The following table gives calculated elastic constant C12 and Young's modulus for 15 crystals of space group P3m1. The calculations used PET-OMat-S as implemented in UPET.

| crystal | C12 (GPa) | Young's modulus (GPa) |
|---|---|---|
| VMoP2 | 87.70 | 316.06 |
| Zr2HfTaNb2N6 | 178.84 | 279.04 |
| TiCo8W3 | 139.21 | 263.83 |
| NbVC | 122.61 | 201.72 |
| AlCoCu2 | 109.05 | 147.83 |
| CuAgPt | 114.75 | 143.67 |
| NiCuAg | 104.38 | 131.02 |
| CoNiRuSi6 | 118.09 | 109.22 |
| HgSnN2 | 81.19 | 91.35 |
| Al5GaSb3As3 | 33.54 | 80.40 |
| NiCu3Pt | 134.20 | 73.66 |
| Zn5HgTe4Se2 | 33.45 | 52.15 |
| CdCu3S4 | 62.69 | 40.33 |
| Cd6Te3Se2S | 29.41 | 37.90 |
| MgCd2AsP | 52.21 | 37.89 |

Among the crystals listed, VMoP2 has the highest Young's modulus, at 316.06 GPa, and MgCd2AsP the lowest Young's modulus, at 37.89 GPa. On the whole, the Young's modulus increases with the elastic constant C12, though the trend admits exceptions. NiCu3Pt has a higher elastic constant C12 than VMoP2 (134.20 GPa against 87.70 GPa), yet its Young's modulus is lower, at 73.66 GPa against 316.06 GPa. The mean Young's modulus is 38.71 GPa for the 3 crystals that contain cadmium and 157.50 GPa for all other crystals in the table. Whether all of these crystals can be prepared is not shown by such calculations, and several exist only in theory.